The data set covers 15 crystals of space group R-3c. For each of them it gives the band gap, lattice parameter c and mean nearest-neighbour distance, calculated with PBEsol using CP2K 2026.2.

| crystal | band gap (eV) | c (Å) | mean nearest-neighbour distance (Å) |
|---|---|---|---|
| FeCS3 | 0.000 | 15.8398 | 1.816 |
| FeCO3 | 0.000 | 14.9453 | 1.462 |
| LaFeO3 | 0.000 | 13.1890 | 2.051 |
| FeSe3C | 0.000 | 17.0251 | 1.989 |
| Rh2S3 | 0.457 | 15.6617 | 2.336 |
| IrF3 | 1.115 | 13.7092 | 2.008 |
| NaPO3 | 1.341 | 11.8459 | 1.830 |
| LuScS3 | 1.363 | 17.0708 | 2.462 |
| SrSnO3 | 1.635 | 13.9865 | 2.169 |
| CdSiO3 | 2.425 | 12.4920 | 1.909 |
| InBO3 | 2.601 | 15.5780 | 1.548 |
| LuScO3 | 2.899 | 14.4155 | 2.010 |
| LaGaO3 | 3.368 | 13.3381 | 2.072 |
| Sc2O3 | 4.178 | 14.1330 | 2.060 |
| ScBO3 | 4.258 | 15.2634 | 1.537 |

Of all entries, LuScS3 has the largest mean nearest-neighbour distance (2.462 Å) and FeCO3 the smallest (1.462 Å). Sorting the entries by band gap does not put them in any recognisable order of mean nearest-neighbour distance. For NaPO3 the band gap is 1.341 eV, for LuScS3 it is 1.363 eV, almost the same. The mean nearest-neighbour distance differs clearly, with 1.830 Å for NaPO3 and 2.462 Å for LuScS3.